**Maximum shift of a host atom and defect formation energy of silicon vacancies**

VASP calculations with PBEsol gave the maximum shift of a host atom and defect formation energy of the 11 silicon vacancies tabulated below.

| crystal | crystal structure | defect | max. shift of a host atom (Å) | defect formation energy (eV) |
|---|---|---|---|---|
| SiGe2Sn3 | P3m1 | Si vacancy, cell of 23 atoms | 1.92 | 0.08 |
| NiPdSi4 | R-3m | Si vacancy (10-fold site), cell of 23 atoms | 0.12 | 0.69 |
| Si7Sn2C | Cm | Si vacancy (site 1 of 7), cell of 29 atoms | 2.28 | 1.53 |
| Si2GeSn | Pmm2 | Si vacancy (next to 4 Ge), cell of 23 atoms | 0.42 | 2.30 |
| HfPtSi | Pnma | Si vacancy, cell of 23 atoms | 0.16 | 3.00 |
| Si5Ge | Cm | Si vacancy (site 4 of 10), cell of 35 atoms | 0.47 | 3.34 |
| Si11Ge | Pmm2 | Si vacancy (site 6 of 7), cell of 23 atoms | 0.39 | 3.40 |
| Si5PbC6 | Cm | Si vacancy (site 4 of 5), cell of 23 atoms | 1.06 | 5.60 |
| Si5SnC6 | Cm | Si vacancy (site 1 of 5), cell of 35 atoms | 0.65 | 7.00 |
| Si2GeN4 | P2_1/m | Si vacancy (site 2 of 2), cell of 27 atoms | 0.19 | 11.85 |
| Si3SnO8 | Immm | Si vacancy (site 1 of 2), cell of 35 atoms | 0.32 | 13.76 |

No clear link between defect formation energy and maximum shift of a host atom appears here. The maximum shift of a host atom ranges from 0.12 Å for the Si vacancy in NiPdSi4 to 2.28 Å for the Si vacancy in Si7Sn2C. Crystals that contain carbon (3 in the table) average 1.33 Å in maximum shift of a host atom, the remaining ones 0.50 Å.

The energies given are for neutral defects, taking the pure elements as the source and sink of exchanged atoms.